**Calculated c-axis thermal expansion coefficient at 300 K, formation energy and Poisson's ratio of crystals of space group P6_3/mmc that contain arsenic**

Using VASP, the c-axis thermal expansion coefficient at 300 K, formation energy and Poisson's ratio of 6 crystals of space group P6_3/mmc that contain arsenic were calculated with PBEsol. The results are tabulated below.

```
crystal  c-axis thermal expansion coefficient at 300 K (×10⁻⁶/K)  formation energy (eV/atom)  Poisson's ratio
Li3As                                                      16.42                       −0.71           0.1648
BaLiAs                                                      5.29                       −1.00           0.2024
BaAgAs                                                     17.43                       −0.81           0.2414
Na3As                                                      17.83                       −0.40           0.2531
BaAuAs                                                     18.34                       −0.95           0.2639
K3As                                                       31.86                       −0.32           0.2922
```

Of the listed crystals, K3As has the highest Poisson's ratio, at 0.2922, and Li3As the lowest, at 0.1648. Crystals with a higher Poisson's ratio mostly have a larger c-axis thermal expansion coefficient at 300 K as well. Not all crystals follow this pattern. For BaLiAs, the Poisson's ratio is 0.2024 and thus higher than the 0.1648 of Li3As, while the c-axis thermal expansion coefficient at 300 K of BaLiAs (5.29 ×10⁻⁶/K) is smaller than that of Li3As (16.42 ×10⁻⁶/K).